We consider here 14 crystals that contain antimony, whose minimum optical phonon frequency, bulk modulus and shear modulus were computed with MACE-MPA-0 in MACE and are listed in the table that follows. Unlike the other columns, the mean atomic mass is fixed by the formula alone and was not calculated.

| crystal | structure | mean atomic mass (u) | min. optical phonon at Γ (cm⁻¹) | bulk modulus (GPa) | shear modulus (GPa) |
|---|---|---|---|---|---|
| AuBi2Sb2 | Aea2 | 171.7 | 14.59 | 55.77 | 3.83 |
| In4Sb2AsP | Cm | 101.1 | 39.92 | 46.31 | 18.28 |
| GaIn2Sb2As | P3m1 | 103.0 | 37.61 | 46.11 | 20.70 |
| In4SbAsP2 | Cm | 89.7 | 44.86 | 53.70 | 21.08 |
| AlGa2In3Sb6 | Cm | 103.5 | 38.05 | 45.12 | 21.11 |
| NaSbS2 | R-3m | 52.2 | 52.89 | 40.57 | 23.47 |
| GaAlSb2 | P-4m2 | 85.1 | 63.38 | 51.52 | 25.76 |
| AlGa3Sb3As | R3m | 84.5 | 39.06 | 50.79 | 25.81 |
| YSc2Al2Sb5 | R3m | 84.2 | 42.18 | 55.64 | 28.57 |
| Al3GaSbAs3 | Pmm2 | 62.1 | 63.99 | 66.74 | 29.96 |
| Al3SbAs2 | Imm2 | 58.8 | 79.00 | 68.03 | 30.44 |
| AlGa3SbP3 | P3m1 | 56.4 | 50.65 | 68.44 | 34.33 |
| Al5InSbN5 | P3m1 | 36.8 | 44.44 | 106.63 | 40.66 |
| Al3Ga2SbN6 | Cm | 35.5 | 104.10 | 143.32 | 73.85 |

The extremes of minimum optical phonon frequency are found in Al3Ga2SbN6 (104.10 cm⁻¹) and AuBi2Sb2 (14.59 cm⁻¹). The mean atomic mass and the minimum optical phonon frequency broadly move in opposite directions: where the one is higher, the other is usually lower. Compare GaAlSb2 with Al5InSbN5. With 85.1 u against 36.8 u, GaAlSb2 has a higher mean atomic mass, yet its minimum optical phonon frequency of 63.38 cm⁻¹ is higher than the 44.44 cm⁻¹ of Al5InSbN5.